Listed here are 18 indium-doped crystals with their density of states near the Fermi level, substitution energy and change in volume per atom. These are calculated values, obtained with r2SCAN in the unnamed plane-wave code, not measurements.

| crystal | crystal structure | defect | DOS within 0.4 eV of the Fermi level (states/eV per atom) | substitution energy (eV) | change in volume (%) |
|---|---|---|---|---|---|
| CaZn2Sb2 | P-3m1 | In-doped, cell of 30 atoms | 0.118 | 0.76 | 1.89 |
| Cu5Au3Sn8 | P2/m | In-doped, cell of 32 atoms | 0.325 | -0.26 | -0.26 |
| Cu2GeS3 | Imm2 | In-doped, cell of 30 atoms | 0.245 | -0.90 | 1.57 |
| CuPdSi2Ge2 | R3m | In-doped, cell of 24 atoms | 0.305 | -0.49 | 2.15 |
| CaCu2O3 | Pmmn | In-doped, cell of 48 atoms | 0.313 | 3.16 | -0.83 |
| Co2NiSi6 | P-3m1 | In-doped, cell of 36 atoms | 0.237 | 1.55 | 2.27 |
| ZnGaAu | P-62m | In-doped, cell of 27 atoms | 0.296 | 1.37 | 2.43 |
| CaNiGe | P4/nmm | In-doped, cell of 24 atoms | 0.652 | 0.67 | 2.62 |
| Ti3VSi2Ge2 | Pmmm | In-doped, cell of 32 atoms | 0.606 | 1.16 | 1.18 |
| ThCoSn | P-62m | In-doped, cell of 27 atoms | 0.458 | 0.28 | -0.03 |
| Ba2IrO4 | I4/mmm | In-doped, cell of 35 atoms | 0.418 | -3.04 | 1.93 |
| SrHg | CsCl type | In-doped, cell of 32 atoms | 0.641 | 0.06 | 0.54 |
| Ge3C | R3m | In-doped, cell of 48 atoms | 0.086 | -1.07 | 0.41 |
| MnRhSb | half-Heusler | In-doped, cell of 24 atoms | 0.598 | 0.87 | 0.43 |
| Ir5Sn7 | I4mm | In-doped, cell of 36 atoms | 0.365 | 0.23 | 0.00 |
| TaMoN2 | P-6 | In-doped, cell of 36 atoms | 0.418 | 1.86 | 1.41 |
| Y3SnC | Pm-3m | In-doped, cell of 40 atoms | 0.401 | 0.28 | 0.17 |
| ZrTiSi2 | Pmc2_1 | In-doped, cell of 32 atoms | 0.372 | 2.08 | 2.15 |

In this table the substitution energy and the density of states near the Fermi level show no clear relation to each other. The density of states near the Fermi level ranges from 0.086 states/eV per atom for In-doped Ge3C to 0.652 states/eV per atom for In-doped CaNiGe.